r2SCAN+D3(BJ) calculations performed in the unnamed code provide the density and band gap of the 7 crystals of two elements collected here.

| crystal | structure | density (g/cm³) | band gap (eV) |
|---|---|---|---|
| MgCl2 | CdI2 type | 2.39 | 6.422 |
| HfO2 | I4_1/amd | 8.36 | 5.032 |
| NbF5 | I4/m | 3.80 | 5.022 |
| ZrS2 | CdI2 type | 3.78 | 1.171 |
| TaTe2 | Pnma | 9.08 | 0.000 |
| IrO2 | fluorite | 12.64 | 0.000 |
| Si2Sn | Cm | 3.98 | 0.000 |

With 12.64 g/cm³, IrO2 has the highest density of all entries, whereas the density of MgCl2, 2.39 g/cm³, is the lowest. A larger band gap is, for most entries, accompanied by a lower density. Compared with ZrS2, HfO2 combines a larger band gap (5.032 eV versus 1.171 eV) with a higher density (8.36 g/cm³ versus 3.78 g/cm³), contrary to the tendency stated above. For HfO2 and NbF5, the band gap is almost the same (5.032 eV versus 5.022 eV), whereas the density differs clearly (8.36 g/cm³ versus 3.80 g/cm³).